## Density of states near the Fermi level and work function of films with (010) faces that contain germanium

The table lists density of states near the Fermi level and work function for 6 films with (010) faces that contain germanium, calculated with PBE in VASP. Structural relaxation preceded these calculations and was done with PBEsol.

| crystal | crystal structure | film | DOS within 0.2 eV of the Fermi level (states/eV per atom) | work function (eV) |
|---|---|---|---|---|
| Mo2Si3Ge(010) | Amm2 | 9.1 Å | 0.47 | 4.19 |
| TaWSi2Ge2(010) | Amm2 | 4.6 Å | 0.77 | 4.43 |
| NbWSi2Ge2(010) | Cm | 9.8 Å | 0.51 | 4.52 |
| TiGe2(010) | Fddd | 10.7 Å | 0.52 | 4.54 |
| NiPtSiGe(010) | Pmc2_1 | 11.8 Å | 0.47 | 4.67 |
| NiPtGe(010) | Pmmn | 11.0 Å | 0.60 | 4.90 |

There is no evident relation between the density of states near the Fermi level and the work function among the crystals listed. NiPtGe(010) has the largest work function in the table, 4.90 eV. The smallest work function, 4.19 eV, belongs to Mo2Si3Ge(010).